This table holds calculated formation energy, density and lattice parameter a of 12 crystals of space group P-43m that contain sulfur. Method: PET-OMat-S, program: UPET.

\begin{tabular}{lrrr}
\hline
crystal & formation energy (eV/atom) & density (g/cm³) & a (Å) \\
\hline
Zn3BeS4 & -0.864 & 3.71 & 5.303 \\
VCu3S4 & -0.617 & 3.87 & 5.413 \\
MgZn3S4 & -0.961 & 3.46 & 5.511 \\
NbCu3S4 & -0.607 & 4.08 & 5.515 \\
Zn3CdS4 & -0.761 & 4.20 & 5.570 \\
Zn3HgS4 & -0.629 & 5.01 & 5.581 \\
Mg3ZnS4 & -1.261 & 2.47 & 5.636 \\
ZnHg3S4 & -0.286 & 6.58 & 5.856 \\
Li3CrS4 & -0.947 & 1.61 & 5.923 \\
BeBi3PS4 & -0.185 & 5.90 & 6.072 \\
Rb4MoS4 & -0.880 & 3.03 & 6.767 \\
RbK3Na4S4 & -0.998 & 1.92 & 7.146 \\
\hline
\end{tabular}

Of all crystals here, RbK3Na4S4 has the largest lattice parameter a and Zn3BeS4 the smallest. In this table the lattice parameter a and the density show no clear relation. Zn3HgS4 and Mg3ZnS4 have nearly the same lattice parameter a, 5.581 Å and 5.636 Å, but their density differs clearly: 5.01 g/cm³ against 2.47 g/cm³. Split by whether they contain zinc, the crystals give mean lattice parameter a values of 5.576 Å (6 crystals) and 6.139 Å (the rest).